Results for crystals that contain oxygen: shear modulus, minimum direct gap and transverse speed of sound

The following table gives the shear modulus, minimum direct gap and transverse speed of sound of 7 crystals that contain oxygen, as calculated in SIESTA 5.4.2 with optB88-vdW.

```
crystal	shear modulus (GPa)	minimum direct gap (eV)	transverse speed of sound (km/s)
Mg3ZnO4 (Pm-3m)	110.2	3.3	5.1
KTaO3 (cubic perovskite)	127.8	2.7	4.3
ZnO (rock salt)	92.2	2.2	3.7
TiO2 (P4_2/mnm)	103.0	1.8	5.0
Mg4SiPbO8 (F-43m)	66.9	1.5	3.7
Ba2TiPbO6 (Fm-3m)	83.5	1.0	3.4
GeO2 (P4_2/mnm)	104.5	0.6	4.2
```

The highest shear modulus in the table belongs to KTaO3 (127.8 GPa), and the lowest belongs to Mg4SiPbO8 (66.9 GPa). In most cases, a higher shear modulus goes together with a higher transverse speed of sound. One exception: KTaO3 has a higher shear modulus than Mg3ZnO4 (127.8 GPa against 110.2 GPa), while the transverse speed of sound of KTaO3 is lower (4.3 km/s against 5.1 km/s).